Point defects in crystals that contain iron and their calculated change in volume per atom and distance to the site's neighbours

PET-OMat-S calculations with UPET 0.3.1 were performed for 12 point defects in crystals that contain iron, and the resulting change in volume per atom and distance to the site's neighbours are given in the table.

```
crystal      crystal structure                                        defect  change in volume (%)  mean distance to neighbours (Å)
Fe2Ni2B3                  C2/c                                       16.7% P                   4.9                             2.28
MnFe2Ni5Pt4               P4mm                                        20% Au                   5.8                             2.71
FeNi                    P4/mmm                    Cr-doped, cell of 32 atoms                   0.0                             2.51
Fe2B                    I4/mcm                                        25% Ga                  10.9                             2.33
Fe4Ni7Pt5                 Cmm2                                        20% Ir                  −2.4                             2.60
FeSi                 CsCl type                    Sn-doped, cell of 32 atoms                   3.1                             2.49
LiLa2FeO6                  R-3                    Ca-doped, cell of 40 atoms                  −0.6                             2.65
LaFeBi2O6                   R3                    Pb-doped, cell of 40 atoms                   0.2                             2.47
Fe2P                     P-62m                    Cl-doped, cell of 27 atoms                   0.0                             2.30
AlFe                 CsCl type                    Zn-doped, cell of 32 atoms                   0.2                             2.46
Fe5Ni3                    C222  5% Zn, +2% biaxial strain in the (001) plane                   0.3                             2.55
Mg3FeB8                   Cmmm                    Cu-doped, cell of 24 atoms                  −1.5                             2.42
```

For the crystals considered here, distance to the site's neighbours and change in volume per atom vary largely independently of each other. A mean change in volume per atom of 4.8 % is found for the 3 crystals that contain boron, and of 0.7 % for the others. With 10.9 %, the change in volume per atom of Fe2B with 25% Ga is the largest in the set. The smallest change in volume per atom, −2.4 %, is calculated for Fe4Ni7Pt5 with 20% Ir.